### Crystals of space group Pm: mean nearest-neighbour distance, minimum optical phonon frequency and minimum direct gap

This brief covers 10 crystals of space group Pm. The mean nearest-neighbour distance, minimum optical phonon frequency and minimum direct gap in the table come from my PBE calculations in VASP 6.6.1. The mean atomic mass needs no calculation. It is fixed by the formula.

```
crystal     mean nearest-neighbour distance (Å)  min. optical phonon at Γ (cm⁻¹)  mean atomic mass (u)  minimum direct gap (eV)
BeCd2HgTe4                                 2.66                            25.90                   118                     0.56
Cd4TeSe2S                                  2.65                            27.09                    96                     0.24
BeCd2HgSe4                                 2.47                            26.40                    94                     0.46
BeCd2HgS4                                  2.34                            29.84                    70                     1.00
Al2Ga3InP6                                 2.40                            63.29                    47                     1.53
YGa3N4                                     1.99                           107.62                    44                     1.44
Ga3AlN4                                    1.93                           137.63                    37                     2.22
YAlB2N4                                    1.63                            39.57                    24                     1.20
AlGaB2N4                                   1.65                           202.79                    22                     3.99
ScAl7N8                                    1.91                           141.05                    22                     3.88
```

The minimum optical phonon frequency is highest for AlGaB2N4 and lowest for BeCd2HgTe4, at 202.79 cm⁻¹ and 25.90 cm⁻¹ respectively. I see a tendency for a larger minimum direct gap to go with a higher minimum optical phonon frequency. It is not without exceptions. BeCd2HgTe4 and Cd4TeSe2S do not fit the tendency. With 0.56 eV against 0.24 eV, BeCd2HgTe4 has the larger minimum direct gap, while its minimum optical phonon frequency of 25.90 cm⁻¹ is lower than the 27.09 cm⁻¹ of Cd4TeSe2S. The series BeCd2HgS4 29.84 cm⁻¹, BeCd2HgSe4 26.40 cm⁻¹, BeCd2HgTe4 25.90 cm⁻¹ varies a single element down its group. The minimum optical phonon frequency falls throughout.

A calculation like this cannot tell me whether all of these crystals can be made. Some of them are known only on paper.